This table gives calculated values of maximum atomic spin moment and maximum gap near the Fermi level for 13 point defects in crystals that contain nitrogen. The calculations were done with PBEsol in Quantum ESPRESSO.

| crystal | crystal structure | defect | max. spin moment of an atom (μB) | max. gap near the Fermi level (eV) |
|---|---|---|---|---|
| LiCSN | P6_3mc | 12.5% O | 0.2 | 3.505 |
| Ge2SiN4 | I-42d | Al-doped, cell of 28 atoms | 0.1 | 2.553 |
| Si2GeN4 | Cc | Si vacancy (site 2 of 2), cell of 27 atoms | 0.4 | 2.333 |
| AlN | wurtzite | 4.17% Pb, +1% biaxial strain in the (0001) plane | 0.2 | 2.145 |
| Al5GaN6 | P3m1 | Al vacancy (site 4 of 5), cell of 47 atoms | 0.5 | 1.888 |
| Sc2AlGaN4 | I-4 | 10% Pb | 0.1 | 1.709 |
| ScAl2InN4 | I-4 | 25% Cd, −1% biaxial strain in the (001) plane | 0.2 | 1.671 |
| Al5BN6 | R3 | B interstitial, cell of 49 atoms | 0.1 | 1.453 |
| ScAlIn2N4 | C2/m | N interstitial, cell of 33 atoms | 0.2 | 0.869 |
| Hf3Ge3N8 | R3 | C-doped, cell of 28 atoms | 0.5 | 0.698 |
| GaInN2 | Cm | N interstitial, cell of 37 atoms | 0.2 | 0.461 |
| AlInBN3 | Cm | N vacancy (site 5 of 6), cell of 35 atoms | 0.0 | 0.338 |
| Ge3N4 | P6_3/m | N interstitial, cell of 29 atoms | 0.2 | 0.323 |

Sorting the table by maximum gap near the Fermi level does not put the maximum atomic spin moment into any recognisable order. The largest maximum gap near the Fermi level in this table is that of LiCSN with 12.5% O, 3.505 eV, while the smallest is that of the N interstitial in Ge3N4, 0.323 eV. The mean maximum gap near the Fermi level is 0.835 eV for the 4 crystals that contain indium, and 1.845 eV for those that do not.